**Crystals of two elements, with calculated degree of spin polarisation near the Fermi level and volume per atom**

Listed below are 7 crystals of two elements with their degree of spin polarisation near the Fermi level and volume per atom, as calculated with LDA in Quantum ESPRESSO 7.5.

| crystal | structure | degree of spin polarisation (%) | volume per atom (Å³) |
|---|---|---|---|
| Co3Ni | Cu3Au type | 71 | 10.04 |
| FeNi4 | Immm | 70 | 10.17 |
| FeSi | P6/mmm | 63 | 12.29 |
| Co2Pd | CdI2 type | 59 | 11.69 |
| FePd | P4/mmm | 56 | 12.77 |
| MnS | rock salt | 28 | 13.79 |
| Fe7Co | Im-3m | 28 | 10.52 |

The crystals with the higher degree of spin polarisation near the Fermi level generally had the smaller volume per atom. Compared with Fe7Co, FeSi had a higher degree of spin polarisation near the Fermi level, 63 % against 28 %, but a larger volume per atom, 12.29 Å³ against 10.52 Å³, contrary to the tendency.